This table gives calculated values, not measured ones: the band gap, mean nearest-neighbour distance and ionisation energy of 7 single layers, obtained with vdW-DF-cx in SIESTA.

| crystal | band gap (eV) | mean nearest-neighbour distance (Å) | ionisation energy (eV) |
|---|---|---|---|
| BiSbBr6 | 2.6 | 2.857 | 6.9 |
| CdBr2 | 3.6 | 2.790 | 7.0 |
| InSe | 1.7 | 2.675 | 6.0 |
| As | 0.7 | 2.518 | 4.5 |
| CrCl3 | 1.8 | 2.337 | 6.5 |
| GaAlN2 | 2.8 | 1.823 | 5.4 |
| ZrMo2O8 | 3.1 | 1.797 | 8.7 |

Crystals with a higher ionisation energy mostly have a larger band gap as well. Counter to this tendency, the band gap of CrCl3 (1.8 eV) is smaller than that of GaAlN2 (2.8 eV), even though the ionisation energy of CrCl3 is higher (6.5 eV vs 5.4 eV). ZrMo2O8 has the highest ionisation energy in the table, at 8.7 eV, and As the lowest, at 4.5 eV.